Calculated band gaps of crystals that contain aluminium

SIESTA calculations with LDA provided the band gaps of the 10 crystals that contain aluminium in the table. Before these calculations, the structures had been relaxed with r2SCAN. Values of the mean atomic mass were not calculated but follow from the composition stated in the formula.

```
crystal	structure	band gap (eV)	mean atomic mass (u)
Al3GaInP5	R3m	1.0	42
NbAlO4	Cmc2_1	3.0	31
Ti2Al3Ag3	Pm	0.0	63
TaAlO4	Cmc2_1	3.3	45
Al2In3Sb3As2	R3m	0.0	91
Al2CuAuTe4	I-4	0.8	103
Al8Pt5Ru3	Pm-3m	0.0	93
Al3In2As2P3	R3m	0.9	55
Al6Cu2Ir	P2/m	0.0	53
Al3RhRu2	Cmmm	0.0	64
```

Where the mean atomic mass is higher, the band gap is mostly smaller. Although Al2CuAuTe4 has a higher mean atomic mass than Ti2Al3Ag3 (103 u and 63 u), its band gap of 0.8 eV is larger than the 0.0 eV of Ti2Al3Ag3.